## Table of band gaps, crystals of space group Cmcm

Calculations with HSE06@PBE in GPAW gave the band gaps shown here. The set covers 10 crystals of space group Cmcm. Structures come from an earlier relaxation with r2SCAN. The column of mean atomic mass needs no calculation. The formula fixes it.

\begin{tabular}{lrr}
\hline
crystal & mean atomic mass (u) & band gap (eV) \\
\hline
NaMgF3 & 21 & 9.181 \\
MgSO4 & 20 & 7.839 \\
BaSO4 & 39 & 7.538 \\
HfAl2O5 & 39 & 6.870 \\
KNaCl2 & 33 & 4.694 \\
BaZr2PbO6 & 62 & 4.490 \\
CaTeO4 & 39 & 4.210 \\
BaCdSO & 74 & 2.744 \\
TlBr & 142 & 2.735 \\
TlGeI3 & 132 & 2.273 \\
\hline
\end{tabular}

A larger band gap usually goes with a lower mean atomic mass in this table. The trend fails for BaSO4 against KNaCl2. Band gap: 7.538 eV and 4.694 eV. Mean atomic mass: 39 u and 33 u. The mean atomic mass of BaSO4 is higher despite the larger band gap.

Top of the range in band gap: NaMgF3, 9.181 eV. Bottom: TlGeI3, 2.273 eV. BaCdSO and TlBr nearly match in band gap (2.744 eV, 2.735 eV). In mean atomic mass they are well apart (74 u, 142 u).